## Data set: mean nearest-neighbour distance and minimum direct gap of crystals of space group P3m1 that contain oxygen

We calculate the mean nearest-neighbour distance and minimum direct gap of 6 crystals of space group P3m1 that contain oxygen with vdW-DF-cx, running SIESTA, and collect the results in this table. Unlike the other columns, the mean atomic mass follows from the formula rather than from the calculations.

\begin{tabular}{lrrr}
\hline
crystal & mean atomic mass (u) & mean nearest-neighbour distance (Å) & minimum direct gap (eV) \\
\hline
YAlO3 & 32.8 & 1.9922 & 3.043 \\
MgZn2O3 & 33.8 & 1.9829 & 1.391 \\
Mg2ZnCdO4 & 36.3 & 2.0149 & 0.801 \\
MgZn2Ge3O6 & 39.1 & 2.0410 & 1.083 \\
MgZn2Sn3O6 & 50.6 & 2.0968 & 0.727 \\
LaYO3 & 55.2 & 2.3176 & 4.361 \\
\hline
\end{tabular}

The mean nearest-neighbour distance ranges from 1.9829 Å for MgZn2O3 to 2.3176 Å for LaYO3. The data show a tendency for the mean atomic mass to follow the mean nearest-neighbour distance, so crystals with a larger mean nearest-neighbour distance mostly show a higher mean atomic mass. The tendency does not hold for YAlO3 and MgZn2O3. Although YAlO3 has a larger mean nearest-neighbour distance (1.9922 Å, against 1.9829 Å for MgZn2O3), its mean atomic mass of 32.8 u is lower than the 33.8 u of MgZn2O3.